# Work function and density of states near the Fermi level across films with (001) faces

This table covers 9 films with (001) faces and gives work function and density of states near the Fermi level for each. The values come from r2SCAN calculations run in GPAW. Before these calculations, each structure was relaxed with PBEsol.

```
crystal          crystal structure                     film  work function (eV)  DOS within 0.2 eV of the Fermi level (states/eV per atom)
ZrGe(001)                rock salt                   21.6 Å               4.311                                                      0.177
Au(001)                        fcc                   22.4 Å               5.091                                                      0.255
WGe2(001)                   I4/mmm                   16.4 Å               4.597                                                      0.504
In(001)                          –   9 Å, In at the surface               4.072                                                      0.525
NiPd2IrGe2(001)              P-4m2                    6.4 Å               4.709                                                      0.591
Ru2W4Mo3(001)                    –  14 Å, Ru at the surface               4.316                                                      0.671
K(001)                         bcc                   13.0 Å               2.144                                                      0.762
Mo(001)                        bcc                    9.4 Å               3.775                                                      0.890
Zr2Ag(001)                  I4/mmm                    6.0 Å               3.703                                                      1.649
```

No crystal in the table exceeds Zr2Ag(001) in density of states near the Fermi level, at 1.649 states/eV per atom. None falls below ZrGe(001), at 0.177 states/eV per atom. Where the density of states near the Fermi level is higher, the work function is mostly smaller.

One exception is NiPd2IrGe2(001). Its density of states near the Fermi level is higher than that of ZrGe(001), 0.591 states/eV per atom against 0.177 states/eV per atom. Yet its work function is larger, 4.709 eV against 4.311 eV. The 3 crystals that contain germanium have a mean density of states near the Fermi level of 0.424 states/eV per atom. The others average 0.792 states/eV per atom.